# Survey of crystals that contain nitrogen: mean nearest-neighbour distance, density of states near the Fermi level and band gap

Below are 12 crystals that contain nitrogen with their mean nearest-neighbour distance, density of states near the Fermi level and band gap. Every value comes from a revPBE calculation in GPAW 26.7.0.

```
crystal,mean nearest-neighbour distance (Å),DOS within 0.2 eV of the Fermi level (states/eV per atom),band gap (eV)
VN (rock salt),2.075,0.88,0.00
TaMoN (P3m1),2.151,0.66,0.00
TaVN (P3m1),2.087,0.51,0.00
TiTaN2 (P4/mmm),2.175,0.44,0.00
TaMoCN (P3m1),2.188,0.41,0.00
TaNbN (P3m1),2.181,0.41,0.00
ZrN (rock salt),2.300,0.34,0.00
Ti2CN (P4/mmm),2.156,0.33,0.00
Zr4CN3 (Pm-3m),2.315,0.30,0.00
HfN (NiAs type),2.287,0.27,0.00
HfTaCN (P3m1),2.245,0.20,0.00
TaN (WC type),2.245,0.03,0.00
```

The mean nearest-neighbour distance ranges from 2.075 Å for VN to 2.315 Å for Zr4CN3. There is a tendency for the mean nearest-neighbour distance to be smaller in crystals whose density of states near the Fermi level is higher. Zr4CN3 and TaN go against the tendency. With 0.30 states/eV per atom against 0.03 states/eV per atom, the density of states near the Fermi level of Zr4CN3 is higher, while its mean nearest-neighbour distance, 2.315 Å, is larger than that of TaN, 2.245 Å.